The table below lists the density and mean nearest-neighbour distance of 8 crystals of space group R-3m, as calculated with GFN1-xTB in tblite 0.8.0. The mean atomic mass is included for reference. It is derived from the formula, not from the calculations.

| crystal | density (g/cm³) | mean atomic mass (u) | mean nearest-neighbour distance (Å) |
|---|---|---|---|
| Si2C3 | 2.960 | 18.44 | 1.7661 |
| Ti4C3N | 5.187 | 30.19 | 2.1136 |
| Ti2CN | 5.307 | 30.44 | 2.1185 |
| Ti4CN3 | 5.446 | 30.69 | 2.0772 |
| Ti8C5 | 4.780 | 34.08 | 2.1272 |
| Ti4MoN5 | 6.187 | 35.75 | 2.0682 |
| AlAs | 3.595 | 50.95 | 2.4672 |
| InP | 4.375 | 72.90 | 2.4095 |

AlAs shows the largest mean nearest-neighbour distance in the table (2.4672 Å), while the smallest belongs to Si2C3 (1.7661 Å). A tendency can be seen in the table: a higher mean atomic mass mostly comes with a larger mean nearest-neighbour distance. An exception is Ti4MoN5. Its mean atomic mass of 35.75 u exceeds the 30.44 u of Ti2CN, but its mean nearest-neighbour distance, 2.0682 Å, is smaller than that of Ti2CN, 2.1185 Å.